Comparison of Young's modulus, transverse speed of sound and birefringence across crystals of space group P4/mmm

Below are the Young's modulus, transverse speed of sound and birefringence of 7 crystals of space group P4/mmm. Every value was computed with PBE using VASP 6.6.1. Whether all of these crystals can be made is not something these calculations show. Some of them have only ever been modelled.

```
crystal    Young's modulus (GPa)  transverse speed of sound (km/s)  birefringence, extraordinary less ordinary index
Cs2BrCl                     17.6                             1.315                                              0.00
RbKCl2                      21.1                             1.734                                              0.00
K2ClF                       28.8                             2.379                                             −0.01
RbMg2AgF6                   93.5                             2.863                                             −0.01
BaCaHf2O6                  230.5                             3.532                                              0.00
HfAl2PbO6                  296.1                             3.728                                             −0.17
NaLiTa2O6                  270.5                             4.057                                              0.00
```

The Young's modulus and the transverse speed of sound go roughly together in this table, in that a higher Young's modulus usually comes with a higher transverse speed of sound. Comparing HfAl2PbO6 and NaLiTa2O6 shows an exception. The Young's modulus is higher for HfAl2PbO6 (296.1 GPa) than for NaLiTa2O6 (270.5 GPa). The transverse speed of sound, however, is lower for HfAl2PbO6 (3.728 km/s) than for NaLiTa2O6 (4.057 km/s). Of the crystals in the table, 3 contain oxygen. Their mean Young's modulus is 265.7 GPa, while that of the others is 40.2 GPa. HfAl2PbO6 has the highest Young's modulus in the table, at 296.1 GPa, while Cs2BrCl has the lowest Young's modulus, at 17.6 GPa.